**Computed extinction coefficient at 193 nm, refractive index at 193 nm and refractive index at 589 nm for a set of crystals of four elements**

Calculations with PBEsol in Elk 10.4.9 gave the extinction coefficient at 193 nm, refractive index at 193 nm and refractive index at 589 nm of the 7 crystals of four elements shown below. All structures had been relaxed with r2SCAN before these calculations.

```
crystal             extinction coefficient at 193 nm  refractive index at 193 nm  refractive index at 589 nm
La2AlInO6 (R-3)                                 0.98                        2.65                        2.30
La2ScAlO6 (R-3)                                 1.07                        2.59                        2.34
Lu2YAlN (P4/mmm)                                1.59                        1.23                        3.98
Cu2HgGeS4 (I-42m)                               1.61                        2.22                        3.05
Ca6SiSnO2 (P4/mmm)                              1.69                        1.06                        3.71
Zr2HfTiN2 (Amm2)                                1.96                        1.86                        3.22
Zr2TiTaN2 (Amm2)                                2.08                        1.77                        3.36
```

No crystal in the table exceeds the refractive index at 589 nm of Lu2YAlN, which is 3.98. None falls below that of La2AlInO6, which is 2.30. The refractive index at 589 nm and the refractive index at 193 nm broadly move in opposite directions across the table. The trend does not hold for Lu2YAlN against Ca6SiSnO2. Although Lu2YAlN has a higher refractive index at 589 nm, 3.98 compared with 3.71, its refractive index at 193 nm of 1.23 is higher than the 1.06 of Ca6SiSnO2. Crystals that contain nitrogen, 3 in number, show a mean refractive index at 589 nm of 3.52, while the others show 2.85.